Calculated maximum gap near the Fermi level and maximum atomic spin moment for point defects in crystals that contain potassium

This table gives calculated maximum gap near the Fermi level and maximum atomic spin moment for 7 point defects in crystals that contain potassium. All values come from SCAN calculations that we run in VASP 6.6.1. Before these calculations, we relax the crystal structures with r2SCAN.

| crystal | crystal structure | defect | max. gap near the Fermi level (eV) | max. spin moment of an atom (μB) |
|---|---|---|---|---|
| K3TaO8 | I-42m | K vacancy (4-fold site), cell of 23 atoms | 3.816 | 0.110 |
| KIF4 | I4/mcm | Se-doped, cell of 24 atoms | 1.850 | 0.525 |
| K2TaNbO6 | Fm-3m | Ta vacancy, cell of 39 atoms | 1.315 | 0.523 |
| KLaSiS4 | P2_1/m | 12.5% Cl | 1.144 | 0.191 |
| KNa2AsO4 | I-42m | Sn-doped, cell of 32 atoms | 3.660 | 0.190 |
| K3TaNb2O9 | Cm | 11.1% N | 0.906 | 0.618 |
| KNa4Cl5 | R-3m | Cd-doped, cell of 30 atoms | 3.239 | 0.377 |

The maximum gap near the Fermi level ranges from 0.906 eV for K3TaNb2O9 with 11.1% N up to 3.816 eV for the K vacancy in K3TaO8. Crystals with a larger maximum gap near the Fermi level tend to have a smaller maximum atomic spin moment. Se-doped KIF4 does not follow this trend. Its maximum gap near the Fermi level is larger than that of KLaSiS4 with 12.5% Cl (1.850 eV against 1.144 eV), but its maximum atomic spin moment is larger (0.525 μB against 0.191 μB).